**Crystals that contain tin: band gap, mean nearest-neighbour distance and density**

Below are 16 crystals that contain tin. Their band gap, mean nearest-neighbour distance and density come from calculations with LAK in VASP. The mean atomic mass is fixed by the formula. The calculations do not change it.

| crystal | structure | mean atomic mass (u) | band gap (eV) | mean nearest-neighbour distance (Å) | density (g/cm³) |
|---|---|---|---|---|---|
| Si3Ge2Sn | P3m1 | 58 | 0.5 | 2.456 | 4.0 |
| HfNiSn | half-Heusler | 119 | 0.6 | 2.668 | 10.1 |
| ZrPdSn | half-Heusler | 105 | 0.7 | 2.798 | 7.8 |
| GeSnS4 | Cmmm | 53 | 0.0 | 2.430 | 4.0 |
| Co2IrSn3 | Cmmm | 111 | 0.0 | 2.661 | 10.0 |
| SnO2 | fluorite | 50 | 1.0 | 2.210 | 7.5 |
| SiSnC2 | P-4m2 | 43 | 1.8 | 1.998 | 5.4 |
| SiSn3C4 | P-43m | 54 | 2.2 | 2.038 | 6.1 |
| Sc2SnPbO6 | Pmm2 | 51 | 1.4 | 2.083 | 5.1 |
| CuSn | NiAs type | 91 | 0.0 | 2.657 | 7.7 |
| CoIr2Sn3 | Cmmm | 133 | 0.0 | 2.695 | 11.4 |
| SnO2 | P4_2/mnm | 50 | 1.9 | 2.069 | 6.8 |
| BaSrZrSnO6 | F-43m | 53 | 5.1 | 2.244 | 6.1 |
| HfGe2Sn | R3m | 111 | 0.3 | 2.697 | 6.0 |
| SiSn | Pmma | 73 | 0.0 | 2.553 | 4.3 |
| CuSn | R-3m | 91 | 0.0 | 2.811 | 7.7 |

In most cases, a larger mean nearest-neighbour distance goes with a higher mean atomic mass. There may be exceptions. Compare CuSn (R-3m) with HfNiSn. The mean nearest-neighbour distance is larger for CuSn (R-3m) (2.811 Å) than for HfNiSn (2.668 Å). But the mean atomic mass of CuSn (R-3m) (91 u) is lower than that of HfNiSn (119 u). One more exception is SnO2 (fluorite) compared with SiSn3C4. Its mean nearest-neighbour distance is larger, 2.210 Å against 2.038 Å. Its mean atomic mass is lower, 50 u against 54 u. CuSn (R-3m) has the largest mean nearest-neighbour distance in the table, at 2.811 Å. SiSnC2 has the smallest mean nearest-neighbour distance, at 1.998 Å.